Computed minimum direct gap, electron affinity and ionisation energy for films with (100) faces that contain sulfur

This table holds minimum direct gap, electron affinity and ionisation energy for 7 films with (100) faces that contain sulfur, all calculated in the unnamed code at the r2SCAN+D3(BJ)-ATM level.

| crystal | crystal structure | film | minimum direct gap (eV) | electron affinity (eV) | ionisation energy (eV) |
|---|---|---|---|---|---|
| AgSbS(100) | Pnma | 18.5 Å | 0.697 | 4.39 | 4.786 |
| Sr2ZnCu2S2O2(100) | I4/mmm | 7.9 Å | 1.167 | 3.02 | 4.183 |
| Ag2S3(100) | Fdd2 | 12.0 Å | 1.237 | 4.40 | 5.583 |
| ZnHg2TeS2(100) | Imm2 | 8.6 Å | 1.482 | 4.26 | 5.740 |
| Ag3AsS4(100) | Pmn2_1 | 3.9 Å | 1.750 | 3.90 | 5.627 |
| ZrSO(100) | P4/nmm | 10.7 Å | 1.866 | 4.29 | 6.156 |
| Mg2ZnCd2S5(100) | Imm2 | 8.0 Å | 2.733 | 3.62 | 6.348 |

At the top of the minimum direct gap range is Mg2ZnCd2S5(100) with 2.733 eV. At the bottom is AgSbS(100) with 0.697 eV. As a rule, the ionisation energy is higher in crystals whose minimum direct gap is larger. Sr2ZnCu2S2O2(100) and AgSbS(100) break the pattern. Minimum direct gap: 1.167 eV for Sr2ZnCu2S2O2(100), 0.697 eV for AgSbS(100). Ionisation energy: 4.183 eV for Sr2ZnCu2S2O2(100), 4.786 eV for AgSbS(100), so the ionisation energy of Sr2ZnCu2S2O2(100) is lower. Averaged over the 3 crystals that contain silver, minimum direct gap is 1.228 eV. Over the remaining crystals it is 1.812 eV.